This section collects phonon-limited resistivity at 300 K, basal-plane product of resistivity and mean free path, Debye temperature and Poisson's ratio for 10 crystals that contain boron. The values are results of PBEsol calculations carried out with the unnamed code.

| crystal | structure | resistivity from phonons at 300 K (μΩ cm) | basal-plane product of resistivity and mean free path (×10⁻¹⁶ Ω m²) | elastic Debye temperature (K) | Poisson's ratio |
|---|---|---|---|---|---|
| ZrB2 | P6/mmm | 4.82 | 22.0 | 946 | 0.134 |
| VB2 | P6/mmm | 7.60 | 7.6 | 1162 | 0.167 |
| NbB2 | P6/mmm | 8.55 | 6.2 | 884 | 0.208 |
| TaB2 | P6/mmm | 9.52 | 5.8 | 656 | 0.227 |
| ZrTaB2 | P4/mmm | 6.24 | 9.9 | 527 | 0.245 |
| HfNbB2 | R-3m | 8.16 | 9.5 | 514 | 0.253 |
| ZrVB2 | P4/mmm | 9.65 | 9.6 | 645 | 0.253 |
| OsB2 | P6_3/mmc | 41.98 | 18.6 | 617 | 0.258 |
| Mo2BAs | P-6m2 | 21.08 | 16.1 | 558 | 0.259 |
| NbVBC | P3m1 | 12.87 | 7.8 | 739 | 0.261 |

When the crystals are compared pairwise, the one with the higher phonon-limited resistivity at 300 K mostly has the higher Poisson's ratio too. Against this trend, NbB2 has a higher phonon-limited resistivity at 300 K than ZrTaB2 (8.55 μΩ cm versus 6.24 μΩ cm), and still the Poisson's ratio of NbB2 is lower: 0.208 against 0.245.

Of all entries, ZrB2 shows the lowest phonon-limited resistivity at 300 K, 4.82 μΩ cm, and OsB2 the highest, 41.98 μΩ cm. For VB2 7.60 μΩ cm, NbB2 8.55 μΩ cm, TaB2 9.52 μΩ cm, where a single element is exchanged for heavier members of its group, each step raises the phonon-limited resistivity at 300 K.